I calculated the density, volume per atom and effective electron mass of 18 crystals that contain bismuth with optB88-vdW, using SIESTA, and collected the results in the following table. Unlike the other columns, the mean atomic mass did not come from the calculations, since it follows from the formula alone.

| crystal | structure | density (g/cm³) | volume per atom (Å³) | electron mass (mₑ) | mean atomic mass (u) |
|---|---|---|---|---|---|
| Ba2NbBiO6 | I4/m | 6.9 | 16.2 | 0.556 | 67 |
| KZr2BiO6 | P4/mmm | 6.1 | 14.3 | 0.462 | 53 |
| Ba2TaBiO6 | R-3 | 7.8 | 16.2 | 0.473 | 76 |
| Al3BiSb2 | I-4m2 | 4.7 | 31.6 | 0.040 | 89 |
| CaMgBiF | P4/nmm | 5.4 | 22.5 | 0.683 | 73 |
| LiBiO3 | R-3 | 6.7 | 13.1 | 0.305 | 53 |
| Li2NbBiO6 | R3 | 5.6 | 12.2 | 0.622 | 41 |
| Bi4Te3Se2S | Pm | 7.3 | 32.0 | 0.130 | 141 |
| Bi4TeSe2S3 | P2/m | 6.9 | 29.1 | 0.156 | 122 |
| GaBiTeSe2 | Cm | 6.0 | 31.3 | 0.321 | 113 |
| Bi2TeSeS | Pm | 7.2 | 30.5 | 0.152 | 131 |
| NaBiO3 | R-3 | 6.1 | 15.1 | 0.329 | 56 |
| GaBiO3 | cubic perovskite | 9.0 | 12.0 | 0.202 | 65 |
| BiF5 | P6_3/mmc | 5.2 | 16.1 | 0.477 | 51 |
| GeBiSbS4 | Cm | 5.1 | 24.6 | 0.388 | 76 |
| GeBiSbSe4 | Cm | 6.2 | 27.7 | 0.307 | 103 |
| Bi2SeS2 | P2/m | 6.8 | 27.6 | 0.145 | 112 |
| Bi2Te2ICl | P3m1 | 6.3 | 36.5 | 0.233 | 139 |

I found that a higher mean atomic mass usually went together with a smaller effective electron mass. The trend was broken by Ba2TaBiO6 and LiBiO3: although the mean atomic mass of Ba2TaBiO6 (76 u) was higher than that of LiBiO3 (53 u), its effective electron mass (0.473 mₑ) was larger than that of LiBiO3 (0.305 mₑ).